### A look at Young's modulus and Poisson's ratio in crystals that contain palladium

Here are 18 crystals that contain palladium, each with its Young's modulus and Poisson's ratio. The numbers come from calculations with MACE-MPA-0, run in MACE.

```
crystal         structure  Young's modulus (GPa)  Poisson's ratio
Ti4Ni2PdPtSi4          Pm                  215.7            0.284
Ti2NiPdSi2         Pmc2_1                  204.4            0.285
FeNiPdIr             Pmmm                  252.1            0.300
PdAs2                C2/c                   94.7            0.305
Fe3Ni4Pd4Pt          Pmm2                  218.2            0.306
SrPd3Pt2             Cmmm                  130.5            0.313
Ni2PdPt            P4/mmm                  212.6            0.323
SrPdPt4             P-6m2                  155.9            0.325
FePd3Pt4            P-4m2                  197.8            0.349
KNaPd4O6              R3m                   40.4            0.354
Rb2Pd3Te4            Fddd                   15.8            0.355
FePd3                Pmmn                  136.8            0.362
Sc2InPd             F-43m                   67.7            0.363
NiPd3Pt2Si3            Pm                  137.2            0.376
PdPt3          Cu3Au type                  159.1            0.383
Pd4SeO3             I-42m                   72.9            0.394
Eu3In4Pd4           I-43m                   39.6            0.395
In3Pd8Bi            P-6m2                   60.1            0.413
```

As a rule, the Young's modulus is lower where the Poisson's ratio is higher. The tendency does not hold for FePd3Pt4 and PdAs2. Of the two, FePd3Pt4 has the higher Poisson's ratio, at 0.349 compared with 0.305. But its Young's modulus of 197.8 GPa is higher than the 94.7 GPa of PdAs2.